For 12 crystals with the spinel structure, net spin moment per atom and mean nearest-neighbour distance were calculated with r2SCAN using the unnamed plane-wave code. The results are given below.

| crystal | net moment per atom (μB) | mean nearest-neighbour distance (Å) |
|---|---|---|
| AlNi2O4 | 0.43 | 1.854 |
| LiMn2O4 | 0.71 | 1.920 |
| CoNi2O4 | 0.71 | 1.920 |
| Cr2FeO4 | 0.29 | 1.979 |
| Cr2CoO4 | 1.29 | 1.980 |
| In2NiO4 | 0.29 | 2.055 |
| MnIn2O4 | 0.00 | 2.114 |
| Cr2FeS4 | 0.29 | 2.331 |
| ZnCr2S4 | 0.86 | 2.353 |
| Cr2CdS4 | 0.86 | 2.435 |
| Cr2FeSe4 | 0.29 | 2.459 |
| Cr2FeTe4 | 0.32 | 2.655 |

- Mean nearest-neighbour distance and net spin moment per atom show no consistent connection in these data.
- Similar mean nearest-neighbour distance does not imply similar net spin moment per atom: Cr2FeO4 (1.979 Å, 0.29 μB) and Cr2CoO4 (1.980 Å, 1.29 μB) are an example.
- Going down the group in Cr2FeO4 1.979 Å, Cr2FeS4 2.331 Å, Cr2FeSe4 2.459 Å, Cr2FeTe4 2.655 Å, the mean nearest-neighbour distance becomes larger each time.
- Cr2FeTe4 has the largest mean nearest-neighbour distance, at 2.655 Å. AlNi2O4 has the smallest, at 1.854 Å.